Below are the gap between filled and empty levels and defect formation energy of 9 oxygen interstitials. They were calculated with VASP, using PBE.

```
crystal  crystal structure                                                                     defect  gap between filled and empty levels (eV)  defect formation energy (eV)
LuNiSb        half-Heusler                                           O interstitial, cell of 25 atoms                                     0.193                          -1.3
LaZnPO                Pmmn  O interstitial, +0.5% biaxial strain in the (100) plane, cell of 33 atoms                                     0.538                          -1.9
Al2Os               I4/mmm  O interstitial, −1.6% biaxial strain in the (001) plane, cell of 28 atoms                                     0.395                          -1.0
MgO               wurtzite                                           O interstitial, cell of 37 atoms                                     3.215                           6.8
GeSe2                I-42d                                           O interstitial, cell of 25 atoms                                     1.479                          -0.7
Sc2O3                 C2/m                                           O interstitial, cell of 31 atoms                                     3.561                           1.5
LiCoO2                R-3m   O interstitial, +2% biaxial strain in the (0001) plane, cell of 29 atoms                                     0.944                           1.5
ScInO3            P6_3/mmc                                           O interstitial, cell of 31 atoms                                     2.078                           1.4
TaAlN2O                 Cc                                           O interstitial, cell of 41 atoms                                     2.882                          -0.2
```

As a tendency, the defect formation energy was higher for crystals with a larger gap between filled and empty levels. The O interstitial in TaAlN2O and the O interstitial in LiCoO2 did not follow this tendency. The O interstitial in TaAlN2O had the larger gap between filled and empty levels of the two (2.882 eV against 0.944 eV), but its defect formation energy of -0.2 eV was lower than the 1.5 eV of the O interstitial in LiCoO2. Averaged over the 6 crystals that contain oxygen, the gap between filled and empty levels was 2.203 eV. For the remaining crystals the mean was 0.689 eV.